### Computed shear modulus and longitudinal speed of sound across crystals of three elements

The table below lists shear modulus and longitudinal speed of sound for 10 crystals of three elements. All values were calculated with PET-MAD-S 1.6 in UPET.

```
crystal   structure  shear modulus (GPa)  longitudinal speed of sound (km/s)
Al3GaF12      Im-3m                74.32                               8.374
Al4CuMo      I4/mmm                53.39                               6.229
Mg4SiGe      P4/nmm                47.54                               6.878
Si4GeSn      C222_1                44.74                               6.034
In5As2P3         Cm                27.51                               4.389
Pb2SeS         R-3m                24.65                               3.303
MgZnSe2       P-6m2                20.32                               4.343
ZnHg2S3        Imm2                18.65                               3.600
YMgAg         P-62m                14.82                               3.646
Cs2Pt3S4       Fmmm                10.95                               2.527
```

As a general tendency, the longitudinal speed of sound is higher in crystals whose shear modulus is higher. The trend does not hold for Pb2SeS and YMgAg. Although Pb2SeS has the higher shear modulus (24.65 GPa versus 14.82 GPa), its longitudinal speed of sound of 3.303 km/s is lower than the 3.646 km/s of YMgAg.